We computed band gaps with r2SCAN+D3(BJ) in GPAW 26.7.0 for 13 crystals of three elements, and the table gives the results. The geometries come from an earlier relaxation with PBE. The mean atomic mass in the table is not a calculated result: it follows directly from the chemical formula.

```
crystal,structure,mean atomic mass (u),band gap (eV)
AlCuS2,I-42d,38.7,2.15
Ga2PN,P3m1,46.1,0.00
Zn2TeSe,P3m1,84.3,0.93
RbAuSe,Cmcm,120.5,2.08
Cd4SeS3,Cm,78.1,1.30
ZnIn2Se4,I-4,87.3,1.38
ZnCuH3,cubic perovskite,26.4,0.00
TlCdAg2,Pmm2,133.1,0.00
CuInS2,I-42d,60.6,0.24
GaBiO4,P3_121,57.1,1.41
Al3GeB5,Amm2,23.1,0.00
GaCuO2,P6_3/mmc,41.3,1.02
GaInAs2,P3m1,83.6,0.00
```

Taking the 4 crystals that contain selenium on their own gives a mean band gap of 1.42 eV, against 0.54 eV for the others. Sorting the table by band gap does not bring the mean atomic mass into any clear order.